## How point defects in crystals that contain nitrogen compare in maximum shift of a host atom and outward shift of the neighbours

The maximum shift of a host atom and outward shift of the neighbours of 10 point defects in crystals that contain nitrogen fill the table below. None of these numbers is measured. VASP computes them all with PBEsol.

```
crystal	crystal structure	defect	max. shift of a host atom (Å)	mean outward shift of neighbours (Å)
Ga5As3N2	Imm2	As vacancy (site 1 of 2), cell of 29 atoms	0.63	-0.359
GaInN2	R3m	N vacancy (next to 1 Ga and 3 In), cell of 27 atoms	0.18	-0.083
NbMoN2	P-6m2	Mo-on-Nb antisite, cell of 36 atoms	0.02	-0.023
TaMoCN	P-6m2	Mo-on-Ta antisite (next to 6 N), cell of 32 atoms	0.04	-0.013
Ga5InN6	Cm	N vacancy (site 2 of 6), cell of 35 atoms	0.06	-0.009
ZrHf3N4	P4/mmm	Zr-on-Hf antisite (site 2 of 2), cell of 32 atoms	0.03	0.032
Ti4C3N	Pm-3m	Ti vacancy (next to 6 C), cell of 31 atoms	0.04	0.036
ScInN2	P-3m1	N vacancy (next to 6 Sc), cell of 35 atoms	0.11	0.103
Ti2CN	R-3m	C vacancy, cell of 27 atoms	0.11	0.105
Y2Sc2AlPN4	Imm2	Y vacancy (site 2 of 2), cell of 29 atoms	0.51	0.148
```

This set of crystals reveals no clear connection between the outward shift of the neighbours and the maximum shift of a host atom. Among the crystals, 3 contain gallium. Their mean outward shift of the neighbours is -0.150 Å, against 0.055 Å for all the others.